# Degree of spin polarisation near the Fermi level and maximum atomic spin moment: calculated values for crystals of three elements

This table gives calculated values of the degree of spin polarisation near the Fermi level and maximum atomic spin moment for 7 crystals of three elements, obtained with TPSS in Quantum ESPRESSO 7.5. Before these calculations, the structures had been relaxed with a different method, PBE.

| crystal | structure | degree of spin polarisation (%) | max. spin moment of an atom (μB) |
|---|---|---|---|
| CoNi3B2 | Fmm2 | 14.4 | 0.960 |
| Fe3CoB4 | Pm | 56.1 | 1.492 |
| FeCoP | Amm2 | 62.8 | 2.081 |
| FeIrP | Amm2 | 46.9 | 2.401 |
| MnCo2Ni | Pmma | 22.4 | 3.073 |
| FeNiPt2 | P4/mmm | 53.7 | 3.365 |
| MnCd2Rh | Heusler | 25.8 | 4.039 |

In this set of crystals, maximum atomic spin moment and degree of spin polarisation near the Fermi level appear to be unrelated. The mean maximum atomic spin moment is 1.901 μB for the 4 crystals that contain cobalt and 3.268 μB for all others.